The table lists the elastic constant C44, elastic constant C33 and bulk modulus of 12 crystals that contain zirconium, calculated with SevenNet-l3i5 in SevenNet.

```
crystal,structure,C44 (GPa),C33 (GPa),bulk modulus (GPa)
Zr2Hf2TiS10,R-3m,28.23,85.1,103
ZrMoSe8,P422,15.48,75.5,32
Zr3CuPd3Si2,P-62m,59.42,195.9,149
Zr2HfGeS8,P-42m,16.07,126.8,92
Sr4ZrO6,R-3c,46.83,211.8,85
Zr3Hf3AlGe,R-3,50.26,146.8,108
ZrHfCO,P3m1,41.34,340.6,208
ZrNbC2,P4/nmm,125.68,551.8,247
ZrCoP,P-62m,54.91,287.0,177
ZrSnPb2O6,P4/mmm,64.63,266.1,150
ZrNiP,P-62m,75.11,256.0,176
Zr3GaMo3Sn,R3,67.41,223.4,151
```

- Of all entries, ZrNbC2 shows the highest bulk modulus (247 GPa) and ZrMoSe8 the lowest bulk modulus (32 GPa).
- Where the bulk modulus is higher, the elastic constant C33 is usually higher too.
- Compare Zr2Hf2TiS10 and Sr4ZrO6: bulk modulus 103 GPa against 85 GPa, elastic constant C33 85.1 GPa against 211.8 GPa. Despite the higher bulk modulus, Zr2Hf2TiS10 has the lower elastic constant C33.